## Calculated elastic constant C12, longitudinal speed of sound and lattice parameter a of crystals with the half-Heusler structure that contain tin

We report the elastic constant C12, longitudinal speed of sound and lattice parameter a of 6 crystals with the half-Heusler structure that contain tin, calculated at the r2SCAN level with GPAW.

| crystal | C12 (GPa) | longitudinal speed of sound (km/s) | a (Å) |
|---|---|---|---|
| LuAuSn | 70.1 | 3.78 | 6.61 |
| LiInSn | 26.4 | 3.83 | 6.72 |
| LiMgSn | 28.9 | 3.87 | 6.39 |
| ScAuSn | 75.7 | 4.36 | 6.47 |
| HfPdSn | 101.8 | 4.58 | 6.33 |
| MgCuSn | 46.9 | 4.68 | 6.18 |

Values of the longitudinal speed of sound range from 3.78 km/s for LuAuSn to 4.68 km/s for MgCuSn. On the whole, the data show an inverse tendency, with a smaller lattice parameter a mostly found alongside a higher longitudinal speed of sound. LiInSn and LuAuSn run counter to this tendency. The longitudinal speed of sound of LiInSn (3.83 km/s) exceeds that of LuAuSn (3.78 km/s), whereas the lattice parameter a of LiInSn (6.72 Å) is larger than that of LuAuSn (6.61 Å).